**Calculated values of density and volume per atom for crystals that contain platinum**

The table lists the density and volume per atom of 15 crystals that contain platinum, which we calculate with EAM in LAMMPS. We add the mean atomic mass from the formula. It is not a result of the calculations.

```
crystal      structure  density (g/cm³)  volume per atom (Å³)  mean atomic mass (u)
Fe3Ni8Pt          C2/m             10.3                  11.2                 69.35
Fe2Ni5Pt        P4/mmm             11.0                  11.3                 75.03
Al2Pt           I4/mmm              8.8                  15.7                 83.01
Fe2Ni5Pd4Pt         Pm             11.2                  12.7                 85.49
Al4NiPt3            R3             10.5                  14.8                 93.98
CoNi2Cu6Pt3       Pmm2             13.5                  11.7                 95.24
CuAgPt            P3m1             14.1                  14.4                122.17
AgPtMo2           Pmm2             12.3                  16.7                123.71
Pd4Pt             R-3m             14.0                  14.7                124.15
NiPt              P3m1             16.4                  12.9                126.89
CoNiPt2         P4/mmm             16.5                  12.8                126.95
PdPt            P4/nmm             16.9                  14.8                150.75
TaPt         CsCl type             17.8                  17.6                188.01
TaPt3             Pmmn             19.8                  16.1                191.55
Au3Pt            P-6m2             19.7                  16.6                196.50
```

The density tends to rise with the mean atomic mass: where the mean atomic mass is higher, the density is mostly higher too. The tendency does not hold for Al2Pt and Fe3Ni8Pt. Although Al2Pt has the higher mean atomic mass of the two, 83.01 u against 69.35 u, its density of 8.8 g/cm³ is lower than the 10.3 g/cm³ of Fe3Ni8Pt. For Al2Pt the mean atomic mass is higher than for Fe3Ni8Pt, yet the density is lower. This follows from the volume per atom, 15.7 Å³ against 11.2 Å³. For the remaining crystals the mean density is 15.0 g/cm³, while for the 3 that contain iron it is 10.8 g/cm³. The density ranges from 8.8 g/cm³ for Al2Pt to 19.8 g/cm³ for TaPt3.